Calculated volume per atom, bulk modulus and transverse speed of sound of crystals that contain strontium

Below are volume per atom, bulk modulus and transverse speed of sound of 12 crystals that contain strontium, all computed with SevenNet-l3i5 using SevenNet.

```json
[
  {"crystal": "Sr2Si", "structure": "antifluorite", "volume per atom (Å³)": 37.90, "bulk modulus (GPa)": 29.22, "transverse speed of sound (km/s)": 2.22},
  {"crystal": "Sr3MgO", "structure": "Pm-3m", "volume per atom (Å³)": 31.08, "bulk modulus (GPa)": 31.14, "transverse speed of sound (km/s)": 2.32},
  {"crystal": "Sr6GaBiO2", "structure": "P4/mmm", "volume per atom (Å³)": 27.98, "bulk modulus (GPa)": 28.57, "transverse speed of sound (km/s)": 1.89},
  {"crystal": "BaSrCuP2", "structure": "Cmc2_1", "volume per atom (Å³)": 27.29, "bulk modulus (GPa)": 39.64, "transverse speed of sound (km/s)": 2.20},
  {"crystal": "SrAl2GaAs", "structure": "P3m1", "volume per atom (Å³)": 24.07, "bulk modulus (GPa)": 49.48, "transverse speed of sound (km/s)": 1.92},
  {"crystal": "Sr2NiCuAs2", "structure": "P-6m2", "volume per atom (Å³)": 22.23, "bulk modulus (GPa)": 58.87, "transverse speed of sound (km/s)": 2.30},
  {"crystal": "Sr2NiCuP2", "structure": "P-6m2", "volume per atom (Å³)": 20.52, "bulk modulus (GPa)": 69.46, "transverse speed of sound (km/s)": 2.67},
  {"crystal": "Ba3SrZr4O12", "structure": "Pm", "volume per atom (Å³)": 15.14, "bulk modulus (GPa)": 142.20, "transverse speed of sound (km/s)": 3.66},
  {"crystal": "SrZr2PbO6", "structure": "Pmm2", "volume per atom (Å³)": 15.08, "bulk modulus (GPa)": 118.14, "transverse speed of sound (km/s)": 2.85},
  {"crystal": "Sr2ZrHfO6", "structure": "P4mm", "volume per atom (Å³)": 14.55, "bulk modulus (GPa)": 144.67, "transverse speed of sound (km/s)": 3.27},
  {"crystal": "SrCaH4", "structure": "Pmn2_1", "volume per atom (Å³)": 13.42, "bulk modulus (GPa)": 42.56, "transverse speed of sound (km/s)": 2.99},
  {"crystal": "Sr2NbAlO6", "structure": "Fm-3m", "volume per atom (Å³)": 12.24, "bulk modulus (GPa)": 167.19, "transverse speed of sound (km/s)": 4.17}
]
```

A higher bulk modulus mostly goes with a smaller volume per atom. Compared with SrCaH4, Sr2NiCuP2 has a higher bulk modulus (69.46 GPa, 42.56 GPa) and still a larger volume per atom (20.52 Å³, 13.42 Å³).